Below are calculated minimum direct gap, ionisation energy and surface energy for 9 films with (110) faces that contain nitrogen. The calculations used PBE and ran in CP2K.

| crystal | crystal structure | film | minimum direct gap (eV) | ionisation energy (eV) | surface energy (J/m²) |
|---|---|---|---|---|---|
| BN(110) | zinc blende | 11.5 Å | 2.95 | 6.77 | 2.9 |
| MgSiN2(110) | I-42d | 6.5 Å | 2.64 | 5.31 | 2.1 |
| NbNO(110) | I4_1md | 4.2 Å | 1.07 | 5.52 | 1.5 |
| ScAlN2(110) | P4/mmm | 4.3 Å | 1.10 | 3.63 | 1.1 |
| LiZnN(110) | half-Heusler | 8.7 Å | 0.55 | 3.94 | 1.0 |
| YScN2(110) | P4/mmm | 7.1 Å | 0.17 | 3.13 | 1.0 |
| Sc2InN3(110) | I4/mmm | 6.9 Å | 1.16 | 4.12 | 0.9 |
| LaNO4(110) | I4_1/amd | 10.0 Å | 3.03 | 5.94 | 0.5 |
| MgHf2IN3(110) | P4/mmm | 4.5 Å | 1.11 | 4.59 | 0.4 |

In most cases, the crystal with the higher ionisation energy also has the larger minimum direct gap. NbNO(110) and Sc2InN3(110) go against the trend. The ionisation energy is 5.52 eV for NbNO(110) and 4.12 eV for Sc2InN3(110). But the minimum direct gap is 1.07 eV for NbNO(110) and 1.16 eV for Sc2InN3(110), so it is smaller for NbNO(110).

Group the crystals by whether they contain scandium. The 3 that do have a mean minimum direct gap of 0.81 eV. The others have 1.89 eV. LaNO4(110) has the largest minimum direct gap in the table, at 3.03 eV. YScN2(110) has the smallest, at 0.17 eV.